The table lists the density of states near the Fermi level and work function of 10 films that contain tantalum, calculated with MS2 in GPAW 26.7.0. The crystal structures had been relaxed with PBEsol before these calculations.

```
crystal,crystal structure,film,DOS within 0.2 eV of the Fermi level (states/eV per atom),work function (eV)
Ta2AlGa4Tl(100),–,"8 Å, Tl at the surface",0.55,4.42
Ta3Si2Ge4(001),C2,6.7 Å,0.85,4.35
TaWSi3Ge(010),Amm2,4.6 Å,0.78,4.48
Ta2Fe7(001),–,"13 Å, Ta at the surface",0.89,4.90
TaSi2(0001),P6_222,10.9 Å,0.69,4.21
TaCo3(111),Cu3Au type,4.1 Å,1.38,4.94
TaC(001),rock salt,11.1 Å,0.31,3.58
Ta2AlC(11-20),R-3m,9.2 Å,0.53,3.82
TaAs(11-20),WC type,11.8 Å,0.37,4.35
TaGe2(0001),P6_222,11.2 Å,0.70,4.38
```

The density of states near the Fermi level of TaCo3(111), 1.38 states/eV per atom, is the highest value in the table, and that of TaC(001), 0.31 states/eV per atom, is the lowest. Crystals with a larger work function mostly have a higher density of states near the Fermi level as well.

The tendency does not hold for Ta2AlGa4Tl(100) and Ta3Si2Ge4(001). Although the work function of Ta2AlGa4Tl(100) is larger (4.42 eV against 4.35 eV), its density of states near the Fermi level is lower (0.55 states/eV per atom against 0.85 states/eV per atom). Ta2Fe7(001) and TaCo3(111) have nearly the same work function (4.90 eV and 4.94 eV) but clearly different densities of states near the Fermi level (0.89 states/eV per atom and 1.38 states/eV per atom).